**Computed formation energy and band gap in crystals that contain magnesium**

For this exercise I calculated the formation energy and band gap of 17 crystals that contain magnesium with r2SCAN, running GPAW, and collected the results in the table below. The mean atomic mass in the table is not a result of the calculations. It follows from the formula alone. Keep in mind that these calculations say nothing about whether each crystal can actually be made. Some are known only on paper.

| crystal | structure | formation energy (eV/atom) | band gap (eV) | mean atomic mass (u) |
|---|---|---|---|---|
| Mg2CdH6 | Fm-3m | 0.386 | 0.000 | 18.6 |
| Mg6Si2SO | C2/m | −0.782 | 0.249 | 25.0 |
| Mg3ZnS4 | P3m1 | −1.493 | 3.312 | 33.3 |
| Mg3Zn4CdO8 | Pm | −2.026 | 1.944 | 35.9 |
| CaMg2WO6 | P2_1/c | −2.777 | 3.434 | 36.9 |
| Mg2Ge2SeC2S | Fmm2 | −0.091 | 0.776 | 41.1 |
| Mg3Zn3SeS5 | P3m1 | −1.300 | 2.404 | 42.4 |
| MgIn2N2F2 | F-43m | −1.083 | 0.000 | 45.7 |
| MgZn3 | P6_3/mmc | −0.054 | 0.000 | 55.1 |
| Mg3Ir | P6_3/mmc | −0.334 | 0.000 | 66.3 |
| MgCd2HgS4 | P3m1 | −0.888 | 1.228 | 72.2 |
| MgPbS2 | I4/mcm | −1.007 | 0.298 | 73.9 |
| Mg2Zn3CdTe2Se4 | Cm | −0.924 | 1.304 | 77.4 |
| MgAg2GeSe4 | Ama2 | −0.423 | 0.000 | 78.6 |
| MgBe4Au3 | R3 | −0.109 | 0.000 | 81.4 |
| Ca2Mg4Bi3As | P3m1 | −0.785 | 1.071 | 87.9 |
| CaMgTe4 | P2_1/c | −0.951 | 1.715 | 95.8 |

Crystals with a higher formation energy mostly have a smaller band gap. Not every pair fits. The band gap of Mg2Ge2SeC2S is larger than that of MgIn2N2F2 (0.776 eV against 0.000 eV), although the formation energy of Mg2Ge2SeC2S is higher (−0.091 eV/atom against −1.083 eV/atom). The 3 crystals that contain oxygen have a mean formation energy of −1.862 eV/atom. For the others the mean is −0.647 eV/atom.